Table of mean nearest-neighbour distance, minimum direct gap and layer spacing for sheets that contain indium

This page collects calculated mean nearest-neighbour distance, minimum direct gap and layer spacing for 7 sheets that contain indium. The calculations were carried out in the unnamed plane-wave code at the r2SCAN+D4 level.

| crystal | form | mean nearest-neighbour distance (Å) | minimum direct gap (eV) | layer spacing (Å) |
|---|---|---|---|---|
| GaInS2 | 3 layers | 2.43 | 1.5 | 8.0406 |
| Ga3InSe4 | 2 layers | 2.47 | 1.8 | 8.1702 |
| InS | 3 layers | 2.54 | 2.3 | 4.4024 |
| GaInSe2 | 3 layers | 2.56 | 1.2 | 8.3466 |
| In2SeS | 4 layers | 2.58 | 1.3 | 8.2538 |
| GaInTe2 | parallel, Te over a hollow | 2.69 | 1.3 | 8.7637 |
| In2TeSe | 2 layers | 2.74 | 1.2 | 8.7209 |

Crystals with a larger layer spacing tend to have a larger mean nearest-neighbour distance as well. An exception is found for GaInS2 and InS: the layer spacing of GaInS2 is larger (8.0406 Å against 4.4024 Å), yet its mean nearest-neighbour distance is smaller (2.43 Å against 2.54 Å). For GaInTe2, a layer spacing of 8.7637 Å is calculated, which is the largest in the table. The smallest layer spacing is that of InS, 4.4024 Å. A mean layer spacing of 6.8989 Å is found for the 3 crystals that contain sulfur, compared with 8.5004 Å for the rest.